### Calculated band gaps of crystals that contain strontium

The band gaps of 13 crystals that contain strontium were calculated with BLYP, using SIESTA 5.4.2, and are collected in the table. All structures were first relaxed using r2SCAN. Unlike the other columns, the mean atomic mass comes directly from the formula.

```
crystal             band gap (eV)  mean atomic mass (u)
Sr2Cu3O5 (Cmmm)               0.0                 44.59
SrTi2PbO6 (P-6m2)             1.7                 48.65
BaSr2Cl6 (P-6)                4.7                 58.36
SrIr2PbO6 (P-6m2)             0.0                 77.53
Sr2AlO4 (I4/mmm)              0.0                 38.03
SrCaTi2O6 (I-42m)             2.2                 31.94
SrHf2PbO6 (P-6m2)             2.6                 74.78
SrAgSCl (P4/nmm)              1.4                 65.75
SrSn2PbO6 (P-6m2)             2.6                 62.82
SrMnPF (P4/nmm)               0.0                 48.13
K2SrNiN6O12 (Fm-3)            1.3                 22.75
SrCaCd4As4 (C2/m)             0.3                 87.70
SrPt2PbO6 (P-6m2)             1.0                 78.10
```

The mean atomic mass does not follow the band gap in any evident way in these data.

With BLYP, calculated band gaps tend to come out smaller than those measured.